Crystals of space group R3m: calculated minimum direct gap, effective hole mass and effective electron mass

Table 1 gives calculated values of minimum direct gap, effective hole mass and effective electron mass for 6 crystals of space group R3m. The calculations used revPBE and were run in Quantum ESPRESSO. All calculations start from structures that had been relaxed with PBEsol.

| crystal | minimum direct gap (eV) | hole mass (mₑ) | electron mass (mₑ) |
|---|---|---|---|
| Rb2TeI3Cl3 | 2.08 | 1.64 | 0.472 |
| Al2GaB2N5 | 3.61 | 0.69 | 0.413 |
| Al2AsP | 2.25 | 0.29 | 0.325 |
| Al2InB2N5 | 0.99 | 0.71 | 0.483 |
| Cs2TeI3Cl3 | 2.13 | 1.59 | 0.498 |
| Zn2PI | 1.01 | 0.25 | 0.180 |

At 0.498 mₑ, the effective electron mass of Cs2TeI3Cl3 is the largest in the set. At 0.180 mₑ, that of Zn2PI is the smallest. The data show a tendency for the effective electron mass and the effective hole mass to move together. A crystal with a larger effective electron mass mostly has a larger effective hole mass. One exception concerns Al2InB2N5 and Rb2TeI3Cl3. Of the two, Al2InB2N5 has the larger effective electron mass, at 0.483 mₑ compared with 0.472 mₑ. Its effective hole mass of 0.71 mₑ is nevertheless smaller than the 1.64 mₑ found for Rb2TeI3Cl3.